We look at 9 films with (11-20) faces. The table gives their minimum direct gap and ionisation energy. The values were calculated in CP2K 2026.2 with PBE+D3(BJ). All structures were first relaxed. This was done with PBE.

| crystal | crystal structure | film | minimum direct gap (eV) | ionisation energy (eV) |
|---|---|---|---|---|
| ZnCd2S3(11-20) | P3m1 | 8.1 Å | 1.86 | 6.04 |
| ZnCdSe2(11-20) | P3m1 | 6.3 Å | 1.91 | 5.89 |
| MgZn2O3(11-20) | P3m1 | 4.9 Å | 1.95 | 5.70 |
| LiAlO2(11-20) | R-3m | 7.1 Å | 3.26 | 5.66 |
| Al2AsP(11-20) | R3m | 11.9 Å | 1.53 | 5.60 |
| Al3B3PN5(11-20) | – | 9 Å, P at the surface | 1.90 | 5.30 |
| In2AsP(11-20) | R3m | 8.6 Å | 1.00 | 5.07 |
| Ga2SbAs(11-20) | R3m | 8.5 Å | 0.85 | 4.71 |
| GaIn4Sb5(11-20) | R3m | 9.3 Å | 0.73 | 4.57 |

Of all the crystals, ZnCd2S3(11-20) has the highest ionisation energy. It is 6.04 eV. At the other end stands GaIn4Sb5(11-20), with 4.57 eV. The minimum direct gap and the ionisation energy mostly rise together. A crystal with a larger minimum direct gap usually has a higher ionisation energy. The trend has exceptions. One is LiAlO2(11-20). Its minimum direct gap is 3.26 eV, above the 1.86 eV of ZnCd2S3(11-20). But its ionisation energy, 5.66 eV, is lower than the 6.04 eV of ZnCd2S3(11-20). Now group the crystals. Those that contain zinc number 3. Their ionisation energy averages 5.88 eV, against 5.15 eV for the others.